Calculated density, volume per atom, lattice parameter b and band gap for crystals of space group P1

For 14 crystals of space group P1 the table gives density, volume per atom, lattice parameter b and band gap. The numbers were calculated with PBE+D3(BJ), run in the unnamed plane-wave code.

```
crystal	density (g/cm³)	volume per atom (Å³)	b (Å)	band gap (eV)
PtSeS	9.08	18.7	6.041	0.000
Nb3W5Se8S8	7.54	19.1	6.541	0.000
Nb5W3Se8S8	6.74	19.6	6.614	0.000
Nb3WSe4S4	6.35	19.8	6.646	0.000
WTeS	8.86	21.5	6.632	0.859
TeSe5	5.63	25.7	6.660	0.332
Nb2Br3Cl5	3.81	26.3	6.879	0.857
Si2Se3S	3.41	26.4	5.752	1.727
TaNbBr5Cl3	4.73	27.4	7.007	0.851
GaIn2Se3	5.37	27.6	6.837	0.430
Sb4Te3SeS2	5.95	28.3	8.190	0.290
Te7Se5	6.18	28.8	8.364	0.000
Sb8Te6Se5S	6.23	28.9	8.264	0.164
Bi6Sb2Te10SeS	7.40	32.4	8.598	0.249
```

On the whole, the crystals with a larger lattice parameter b are also the ones with a larger volume per atom. Compare Nb3WSe4S4 and Si2Se3S. The lattice parameter b of Nb3WSe4S4 is larger (6.646 Å against 5.752 Å), but its volume per atom is smaller (19.8 Å³ against 26.4 Å³). Bi6Sb2Te10SeS has the largest lattice parameter b in the table, 8.598 Å, while Si2Se3S has the smallest, 5.752 Å. Compare Nb3WSe4S4 and TeSe5: the lattice parameter b is almost equal (6.646 Å against 6.660 Å), the volume per atom is not (19.8 Å³ against 25.7 Å³).